### Computed volume per atom and density for crystals that contain potassium

Calculated volume per atom and density for 12 crystals that contain potassium follow. Method: MACE-MPA-0, program: MACE 0.3.16. Mean atomic mass follows directly from composition and needs no calculation.

| crystal | structure | mean atomic mass (u) | volume per atom (Å³) | density (g/cm³) |
|---|---|---|---|---|
| K2CuPbCl6 | Fm-3m | 56.2 | 28.762 | 3.2 |
| KNa2AuO2 | Pnnm | 52.3 | 18.872 | 4.6 |
| KNbAg2S4 | I-42m | 59.5 | 26.569 | 3.7 |
| K2PtCl4 | P4/mmm | 59.3 | 30.999 | 3.2 |
| K4NaCl5 | I4/m | 35.7 | 30.950 | 1.9 |
| KAuC2N2 | R-3 | 48.0 | 23.547 | 3.4 |
| K4NaCl5 | R-3m | 35.7 | 30.687 | 1.9 |
| K4I2O | I4/mmm | 60.9 | 35.980 | 2.8 |
| K4PbO4 | P-1 | 47.5 | 22.017 | 3.6 |
| K2La2Ti3O10 | I4/mmm | 38.8 | 13.557 | 4.8 |
| KBr | rock salt | 59.5 | 37.500 | 2.6 |
| KSrSnBiO6 | F-43m | 55.0 | 14.660 | 6.2 |

Crystals with a larger volume per atom mostly have a lower density. The tendency does not hold for K4I2O and K4NaCl5 (R-3m). Despite a larger volume per atom (35.980 Å³ against 30.687 Å³), K4I2O has a higher density, 2.8 g/cm³ against 1.9 g/cm³. Density is mean atomic mass divided by volume per atom. For K4I2O the volume per atom is larger than for K4NaCl5 (R-3m), but the mean atomic mass is higher too, 60.9 u against 35.7 u. The heavier atoms make K4I2O the denser of the two.